### Calculated density and lattice parameter a of crystals of the NiAs type

Each of the 10 crystals of the NiAs type below appears with its density and lattice parameter a. The values come from calculations with PBEsol in ABINIT.

| crystal | density (g/cm³) | a (Å) |
|---|---|---|
| WSb | 12.0 | 4.35 |
| MoSb | 8.7 | 4.31 |
| TiSb | 6.6 | 3.98 |
| MgSe | 4.2 | 3.83 |
| ZrS | 6.0 | 3.36 |
| CoSi | 6.0 | 3.34 |
| MoP | 7.4 | 3.20 |
| BP | 3.4 | 3.04 |
| NbN | 8.5 | 2.96 |
| TaN | 15.5 | 2.94 |

The lattice parameter a varies from crystal to crystal without any evident link to the density.